Calculated distance to the site's neighbours and substitution energy of point defects in crystals that contain arsenic

Using UPET with PET-OMat-S, distance to the site's neighbours and substitution energy were computed for 15 point defects in crystals that contain arsenic, and these values make up the table below.

```
crystal	crystal structure	defect	mean distance to neighbours (Å)	substitution energy (eV)
TiAs	NiAs type	Co-doped, −0.8% biaxial strain in the (0001) plane, cell of 36 atoms	2.50	2.0
Al3AsP2	Imm2	Cd-doped, cell of 30 atoms	2.58	1.5
AlIn2As3	Imm2	Cd-doped, cell of 30 atoms	2.65	1.1
Al2SbAs	P-4m2	Te-doped, cell of 32 atoms	2.78	0.4
NiSiAs	half-Heusler	Sn-doped, cell of 24 atoms	2.59	0.3
NbSiAs	P4/nmm	Ta-doped, cell of 24 atoms	2.71	0.3
AlInAsP	R3m	Si-doped, cell of 28 atoms	2.36	0.2
Rb2Ca2SbAs	P4mm	Ba-doped, +1.5% biaxial strain in the (001) plane, cell of 24 atoms	4.08	0.0
AlInSbAs	R3m	Ga-doped, cell of 28 atoms	2.59	0.0
Cu3AsS4	P-43m	Cd-doped, cell of 32 atoms	2.53	-0.2
InAs	rock salt	Te-doped, cell of 32 atoms	3.01	-0.3
Mg2HfSiAs4	I-4	Al-doped, cell of 32 atoms	2.47	-0.4
TaSiAs	P4/nmm	Hf-doped, cell of 24 atoms	2.74	-0.6
Ga2SbAs	P-4m2	S-doped, cell of 32 atoms	2.54	-0.6
In4AsN3	P-43m	P-doped, cell of 32 atoms	2.56	-0.7
```

Of all entries, Ba-doped Rb2Ca2SbAs shows the largest distance to the site's neighbours (4.08 Å), while Si-doped AlInAsP shows the smallest (2.36 Å). For this set, knowing distance to the site's neighbours tells us little about substitution energy. Both Cd-doped Al3AsP2 and Ga-doped AlInSbAs have close values of distance to the site's neighbours (2.58 Å and 2.59 Å), yet Cd-doped Al3AsP2 has a substitution energy of 1.5 eV and Ga-doped AlInSbAs one of 0.0 eV.

Defect energies are given for neutral defects, with atoms exchanged with the pure elements.